Calculated mean nearest-neighbour distance and surface energy of films that contain gallium

We report here the mean nearest-neighbour distance and surface energy of 11 films that contain gallium. Each value comes from a PET-MAD-S 1.6 calculation run in UPET.

```
crystal	crystal structure	film	mean nearest-neighbour distance (Å)	surface energy (J/m²)
GaBi(110)	zinc blende	6.7 Å	2.7478	0.415
GaInSb2(11-20)	P3m1	9.1 Å	2.6881	0.422
SrAl2GaSi(11-20)	P-3m1	8.4 Å	2.6411	0.852
ZnGa8Pt(010)	C222	11.5 Å	2.5210	0.781
Ga2InSbAs2(100)	Imm2	6.3 Å	2.5123	0.578
Al2Ga2SbAs3(11-20)	R3m	6.1 Å	2.4628	0.731
GaAlAs2(100)	Pmn2_1	12.2 Å	2.4396	0.764
Ga3SbP2(11-20)	P3m1	4.0 Å	2.3548	0.532
GaP(110)	zinc blende	11.7 Å	2.3369	0.877
GaN(10-10)	wurtzite	5.5 Å	1.8427	1.683
Ga2O3(0001)	R-3c	4.5 Å	1.8200	1.266
```

When the crystals are compared pairwise, the one with the higher surface energy mostly has the smaller mean nearest-neighbour distance. Against this trend, SrAl2GaSi(11-20) has a higher surface energy than Ga3SbP2(11-20) (0.852 J/m² versus 0.532 J/m²), and still the mean nearest-neighbour distance of SrAl2GaSi(11-20) is larger: 2.6411 Å against 2.3548 Å. Among the entries, 4 contain antimony. Their mean surface energy is 0.566 J/m², compared with 0.948 J/m² for the rest.